Results for point defects in crystals that contain lithium: gap between filled and empty levels, distance to the site's neighbours and maximum atomic spin moment

The values in this table come from r2SCAN calculations in the unnamed code and cover the gap between filled and empty levels, distance to the site's neighbours and maximum atomic spin moment of 15 point defects in crystals that contain lithium.

| crystal | crystal structure | defect | gap between filled and empty levels (eV) | mean distance to neighbours (Å) | max. spin moment of an atom (μB) |
|---|---|---|---|---|---|
| LiLa2FeO6 | R-3 | 8.33% S | 0.59 | 2.2692 | 2.476 |
| LiO | P6_3/mmc | Co-doped, cell of 72 atoms | 0.79 | 2.0854 | 1.919 |
| LiH | rock salt | Co-doped, cell of 54 atoms | 1.75 | 1.8182 | 1.543 |
| LiTaO3 | R3c | 12.5% Ga | 0.68 | 1.9714 | 0.561 |
| Li4HN | I4_1/a | C-doped, cell of 60 atoms | 1.00 | 2.1366 | 0.484 |
| Li2PNO2 | Cmc2_1 | Sn-doped, cell of 36 atoms | 0.38 | 1.9732 | 0.468 |
| Li2In2SeS3 | C2 | 8.33% P | 0.73 | 2.5697 | 0.444 |
| Li2O | Pnma | 6.25% P | 0.90 | 2.3369 | 0.401 |
| Li2CrO4 | Cmcm | 25% V | 0.00 | 1.7083 | 0.258 |
| LiF | rock salt | Zn-doped, cell of 54 atoms | 0.83 | 2.2143 | 0.230 |
| LiNbO3 | R3c | Cl-doped, cell of 40 atoms | 0.08 | 2.4122 | 0.201 |
| Li2TaNbO6 | R3 | Sn-doped, cell of 40 atoms | 0.00 | 2.0528 | 0.199 |
| Li3AsO4 | Pmn2_1 | Cl-doped, cell of 32 atoms | 1.04 | 2.3213 | 0.146 |
| Li7TaO6 | R3 | Zn-doped, cell of 28 atoms | 0.81 | 2.1478 | 0.109 |
| Ca3LiMgB3N6 | R-3m | O-doped, cell of 28 atoms | 0.54 | 1.3503 | 0.074 |

The gap between filled and empty levels does not follow the distance to the site's neighbours in any clear way here. A close match in distance to the site's neighbours (2.0854 Å for Co-doped LiO, 2.0528 Å for Sn-doped Li2TaNbO6) comes with a clear difference in gap between filled and empty levels (0.79 eV for Co-doped LiO, 0.00 eV for Sn-doped Li2TaNbO6). Among the 10 crystals that contain oxygen, the mean gap between filled and empty levels is 0.53 eV, against 0.97 eV for all other entries.